## Crystals that contain germanium: effective electron mass, formation energy and effective hole mass

Each row gives effective electron mass, formation energy and effective hole mass for one of 9 crystals that contain germanium. The numbers were calculated with r2SCAN+rVV10, using the unnamed code.

| crystal | electron mass (mₑ) | formation energy (eV/atom) | hole mass (mₑ) |
|---|---|---|---|
| GeBiSb3Te7 (P3m1) | 0.2 | -0.143 | 0.09 |
| Ge2Sn2TeSe2S (Pm) | 0.3 | -0.312 | 0.46 |
| HfNiGe (half-Heusler) | 0.6 | -0.812 | 0.48 |
| Si3GeSn2C6 (P-62m) | 0.4 | 0.840 | 0.58 |
| PbGeO3 (R32) | 0.4 | -1.364 | 0.72 |
| Sc2GeS4 (R3m) | 0.7 | -1.650 | 1.15 |
| GePS3 (Pc) | 0.7 | -0.363 | 1.37 |
| Ba2ZrGeO6 (Amm2) | 0.4 | -3.061 | 1.52 |
| Ge3Sn5O8 (Imm2) | 0.3 | -1.310 | 1.62 |

- Where the formation energy is higher, the effective hole mass is usually smaller.
- Compare Si3GeSn2C6 (formation energy 0.840 eV/atom, effective hole mass 0.58 mₑ) with Ge2Sn2TeSe2S (formation energy -0.312 eV/atom, effective hole mass 0.46 mₑ). Here the crystal with the higher formation energy has the larger effective hole mass.
- The mean formation energy is -1.912 eV/atom for the 3 crystals that contain oxygen. It is -0.407 eV/atom for all other entries.
- Of all entries, Si3GeSn2C6 has the highest formation energy, 0.840 eV/atom. Ba2ZrGeO6 has the lowest one, -3.061 eV/atom.